The table lists elastic constant C12, shear modulus, lattice parameter a and elastic constant C44 for 9 crystals of space group P2_13 that contain silicon. All values were obtained from PET-OMat-S calculations in UPET.

| crystal | C12 (GPa) | shear modulus (GPa) | a (Å) | C44 (GPa) |
|---|---|---|---|---|
| FeSi | 137.07 | 138.1 | 4.446 | 150.5 |
| OsSi | 191.85 | 67.2 | 4.795 | 139.6 |
| MnSi | 73.50 | 127.0 | 4.522 | 130.4 |
| RuSi | 157.38 | 86.8 | 4.734 | 123.3 |
| CoSi | 146.01 | 116.1 | 4.429 | 122.0 |
| RhSi | 167.05 | 82.8 | 4.717 | 94.5 |
| IrSi | 185.47 | 82.6 | 4.777 | 86.5 |
| NiSi | 160.35 | 39.7 | 4.505 | 49.2 |
| PdSi | 132.28 | 15.2 | 4.879 | 21.7 |

In general, lattice parameter a falls as shear modulus rises in this set. This does not hold for RuSi and NiSi: RuSi has the higher shear modulus (86.8 GPa against 39.7 GPa), but its lattice parameter a is larger (4.734 Å against 4.505 Å). The largest lattice parameter a in the table belongs to PdSi (4.879 Å), the smallest to CoSi (4.429 Å).